The following table gives calculated values for 12 crystals that contain tin: the band gaps, obtained with HSE06@PBE in GPAW. The structures used here come from an earlier relaxation with PBEsol. The mean atomic mass is not a result of the calculations. It follows directly from the chemical formula.

\begin{tabular}{lrrr}
\hline
crystal & structure & mean atomic mass (u) & band gap (eV) \\
\hline
SnF2 & fluorite & 52.24 & 4.326 \\
Y3Sn6N11 & P4bm & 56.65 & 1.967 \\
WSnO4 & Pnna & 61.09 & 1.891 \\
In2GeSnO6 & R3 & 51.70 & 2.246 \\
SnCO4 & P2\_1 & 32.45 & 3.490 \\
PtSn3Se8 & R-3m & 98.58 & 0.817 \\
LaNbSn2O6 & Fm-3m & 56.52 & 2.395 \\
K4SnS4 & P-43m & 44.82 & 2.978 \\
HfSi2Ge2SnN8 & P1 & 43.62 & 2.830 \\
Cs2SnPbIBr5 & Pmmm & 111.81 & 1.105 \\
SnO2 & P4\_2/nmc & 50.24 & 2.428 \\
SiSn & P3m1 & 73.40 & 0.952 \\
\hline
\end{tabular}

No crystal in the table has a band gap above that of SnF2, which is 4.326 eV, and none has one below that of PtSn3Se8, which is 0.817 eV. The band gap mostly runs against the mean atomic mass: crystals with a higher mean atomic mass generally show a smaller band gap. Not every pair follows the tendency. SnF2 has the higher mean atomic mass (52.24 u, compared with 43.62 u for HfSi2Ge2SnN8), yet its band gap is larger (4.326 eV, compared with 2.830 eV). The mean atomic mass of SnF2 (52.24 u) is close to that of In2GeSnO6 (51.70 u). Their band gap, however, differs clearly, at 4.326 eV against 2.246 eV.